## Defect formation energy, gap between filled and empty levels and maximum shift of a host atom in a set of oxygen interstitials

Below are the defect formation energy, gap between filled and empty levels and maximum shift of a host atom of 6 oxygen interstitials. They were calculated with PBEsol. The program was VASP.

```
crystal  crystal structure                            defect  defect formation energy (eV)  gap between filled and empty levels (eV)  max. shift of a host atom (Å)
SiO2                  C2/c  O interstitial, cell of 37 atoms                           2.0                                      4.38                          0.651
AlGa2N3               Imm2  O interstitial, cell of 31 atoms                           1.2                                      2.29                          0.609
Ga2InP3               P3m1  O interstitial, cell of 25 atoms                          -1.6                                      0.93                          0.472
GaP            zinc blende  O interstitial, cell of 33 atoms                          -1.2                                      1.28                          0.466
SnSiO4                P2_1  O interstitial, cell of 25 atoms                           1.4                                      2.19                          0.460
KSnAs               P6_3mc  O interstitial, cell of 25 atoms                          -2.5                                      0.40                          0.335
```

Among these crystals, the defect formation energy is highest for the O interstitial in SiO2 (2.0 eV). It is lowest for the O interstitial in KSnAs (-2.5 eV). As a rule, a larger gap between filled and empty levels goes with a higher defect formation energy in this table. The O interstitial in AlGa2N3 and the O interstitial in SnSiO4 form an exception. The O interstitial in AlGa2N3 has the larger gap between filled and empty levels of the two, with 2.29 eV against 2.19 eV. Its defect formation energy, however, is lower, with 1.2 eV against 1.4 eV. We consider neutral defects only. Each energy assumes that atoms are exchanged with the pure elements.